Listed here are 7 point defects in crystals that contain sodium together with their maximum gap near the Fermi level and maximum atomic spin moment. The values come from LDA calculations run in GPAW. All geometries had been relaxed with r2SCAN prior to the calculations reported here.

| crystal | crystal structure | defect | max. gap near the Fermi level (eV) | max. spin moment of an atom (μB) |
|---|---|---|---|---|
| Na6AsPS8 | P-4 | As-on-S antisite (next to 1 P), cell of 32 atoms | 0.69 | 0.25 |
| NaReO4 | I4_1/a | Na vacancy, cell of 23 atoms | 3.49 | 0.05 |
| Na2MgC2O6 | R-3 | B-doped, cell of 44 atoms | 4.33 | 0.18 |
| Na2CdSiO4 | C222_1 | In-doped, cell of 32 atoms | 2.07 | 0.11 |
| NaHS | P2_1/m | H interstitial, cell of 37 atoms | 1.65 | 0.23 |
| Na4AgCl5 | Immm | Te-doped, cell of 30 atoms | 1.81 | 0.20 |
| NaCrSe2 | R-3m | 14.3% Mg | 0.71 | 2.75 |

On the whole, the maximum gap near the Fermi level and the maximum atomic spin moment move in opposite directions: a larger maximum gap near the Fermi level mostly goes with a smaller maximum atomic spin moment. One exception is B-doped Na2MgC2O6. Its maximum gap near the Fermi level of 4.33 eV is larger than the 3.49 eV of the Na vacancy in NaReO4, but its maximum atomic spin moment, 0.18 μB, is larger than that of the Na vacancy in NaReO4, 0.05 μB. Among these crystals, B-doped Na2MgC2O6 has the largest maximum gap near the Fermi level (4.33 eV) and the As-on-S antisite in Na6AsPS8 the smallest (0.69 eV). The 3 crystals that contain oxygen have a mean maximum gap near the Fermi level of 3.30 eV, while the others have a mean of 1.21 eV.